A table of crystals of space group Pmmm with their mean nearest-neighbour distance and density

Below are 7 crystals of space group Pmmm. Their mean nearest-neighbour distance and density come from PET-OMat-S calculations carried out in UPET 0.3.1. The mean atomic mass needs no calculation beyond the formula itself.

```
crystal      mean atomic mass (u)  mean nearest-neighbour distance (Å)  density (g/cm³)
MnFe2Ni5Ir4                 102.4                                 2.56           13.694
Fe3Co3Pt2                    91.8                                 2.58           12.133
LiLaPbP2                     83.0                                 2.73            6.196
MnFePdPt                    103.1                                 2.69           11.902
Hf2RuSiN4                    67.8                                 2.07           10.523
Ti6NbCu4Mo                   60.9                                 2.68            6.594
Mg2Zn3CdO6                   37.8                                 2.15            5.863
```

A higher mean atomic mass tends to go with a higher density in this table. For LiLaPbP2 and Hf2RuSiN4, the mean atomic mass is 83.0 u and 67.8 u, and the density is 6.196 g/cm³ and 10.523 g/cm³. Here the crystal with the higher mean atomic mass has the lower density, against the tendency.

The heavier atoms of LiLaPbP2 do not make it denser than Hf2RuSiN4, because they are spread over more space. Its volume per atom, 22.24 Å³, exceeds the 10.69 Å³ of Hf2RuSiN4, and density is mass divided by volume per atom. Averaged over the 3 crystals that contain iron, the density is 12.576 g/cm³. For the remaining crystals the mean is 7.294 g/cm³.